Calculated values (MACE-MPA-0+D3(BJ), MACE) of the change in volume per atom and distance to the site's neighbours are tabulated for 12 point defects in crystals that contain chlorine.

```
crystal     crystal structure                                           defect  change in volume (%)  mean distance to neighbours (Å)
Cs2NaLaCl6              Fm-3m                        K-doped, cell of 40 atoms                  3.49                            2.841
LiInAsCl                  R3m                        I-doped, cell of 28 atoms                  2.15                            2.818
Ca2NCl                   R-3m                       Ge-doped, cell of 28 atoms                  6.22                            2.720
CaCl2                    Pnnm                                          12.5% S                 −1.36                            2.703
AgCl                rock salt                                          12.5% S                 −1.39                            2.568
PaCl5                    C2/c                                           25% Hf                 −3.15                            2.561
Sn2AsPCl2                  Pm                                            25% S                 −1.35                            2.549
ZrNCl                    R-3m                        O-doped, cell of 24 atoms                 −0.06                            2.429
AlCl3                    C2/m  25% Zn, −1.5% biaxial strain in the (001) plane                 −1.01                            2.423
CuBiSCl2                 Cmcm                       As-doped, cell of 30 atoms                  2.04                            2.314
GaCuPCl            I2_12_12_1                                         12.5% Zn                  0.95                            2.302
CsClO3                 P2_1/m                                         12.5% Se                  0.88                            1.724
```

No clear relation between the distance to the site's neighbours and the change in volume per atom is seen in this table. Of all entries, the change in volume per atom is largest for Ge-doped Ca2NCl, at 6.22 %, and smallest for PaCl5 with 25% Hf, at −3.15 %. Ge-doped Ca2NCl (distance to the site's neighbours 2.720 Å, change in volume per atom 6.22 %) and CaCl2 with 12.5% S (distance to the site's neighbours 2.703 Å, change in volume per atom −1.36 %) match in the one property but not in the other.